Computed surface energy and mean nearest-neighbour distance for films with (001) faces

Listed here are 8 films with (001) faces together with their surface energy and mean nearest-neighbour distance. All values were obtained from PET-OMAD-S calculations carried out in UPET.

| crystal | crystal structure | film | surface energy (J/m²) | mean nearest-neighbour distance (Å) |
|---|---|---|---|---|
| W2Mo(001) | Fmmm | 20.0 Å | 3.5 | 2.69 |
| Ru(001) | fcc | 13.1 Å | 3.3 | 2.60 |
| HfC(001) | rock salt | 6.9 Å | 1.9 | 2.25 |
| ScZr2C3(001) | I4/mmm | 20.8 Å | 1.7 | 2.29 |
| ScN(001) | rock salt | 9.0 Å | 1.4 | 2.17 |
| InN(001) | rock salt | 18.6 Å | 0.8 | 2.31 |
| Cu3Sn(001) | Pmmn | 4.8 Å | 0.8 | 2.52 |
| SrS(001) | rock salt | 8.9 Å | 0.4 | 2.95 |

For the crystals listed, the surface energy varies without any clear dependence on the mean nearest-neighbour distance. Among these crystals, W2Mo(001) shows the highest surface energy (3.5 J/m²), while SrS(001) shows the lowest (0.4 J/m²).